### Computed minimum optical phonon frequency and mean nearest-neighbour distance for a set of crystals of space group Cmc2_1 that contain oxygen

Here we look at 9 crystals of space group Cmc2_1 that contain oxygen. Their minimum optical phonon frequency and mean nearest-neighbour distance, as listed below, are results of calculations with SevenNet-l3i5, performed in SevenNet.

```
crystal,min. optical phonon at Γ (cm⁻¹),mean nearest-neighbour distance (Å)
Li4SnS3O,54.5,2.1603
Li4TiS3O,36.2,2.0937
LaSbO4,88.7,2.0596
YTaO4,66.5,2.0153
LuTaO4,64.6,2.0061
ScTaO4,28.6,1.9698
TaGaO4,39.1,1.9033
SiSb2O5,-32.5,1.8309
SiAs2O5,68.3,1.7368
```

The minimum optical phonon frequency ranges from -32.5 cm⁻¹ for SiSb2O5 to 88.7 cm⁻¹ for LaSbO4. We find no clear connection between minimum optical phonon frequency and mean nearest-neighbour distance among these crystals.

In the table of phonon frequencies, a negative value should be read as an imaginary frequency. Such a frequency indicates that the structure is not stable in this form.